Crystals of three elements: band gaps

We calculated the band gaps of 7 crystals of three elements with GLLB-SC, using GPAW, and collected the results in the table. The structures used here come from an earlier relaxation with PBE, a different method. Unlike the other columns, the mean atomic mass comes from the chemical formula, not from the calculations.

| crystal | structure | mean atomic mass (u) | band gap (eV) |
|---|---|---|---|
| Cd4HgTe5 | Imm2 | 128.82 | 0.741 |
| BiSbS3 | Cc | 85.38 | 2.600 |
| SnPb2O4 | P4_2/mbc | 85.30 | 3.760 |
| Ge3Sn3N8 | C2 | 49.01 | 1.405 |
| ZrSiO4 | R-3m | 30.55 | 7.715 |
| CaSeO4 | I4_1/a | 30.51 | 6.005 |
| ZnAl2O4 | spinel | 26.19 | 6.462 |

ZrSiO4 has the largest band gap, 7.715 eV, and Cd4HgTe5 the smallest, 0.741 eV. Crystals with a higher mean atomic mass mostly have a smaller band gap. One pair that goes against it is BiSbS3 (mean atomic mass 85.38 u, band gap 2.600 eV) and Ge3Sn3N8 (mean atomic mass 49.01 u, band gap 1.405 eV). BiSbS3 has the higher mean atomic mass, yet its band gap is larger. Averaged over the 4 crystals that contain oxygen, the band gap is 5.986 eV. The remaining crystals average 1.582 eV.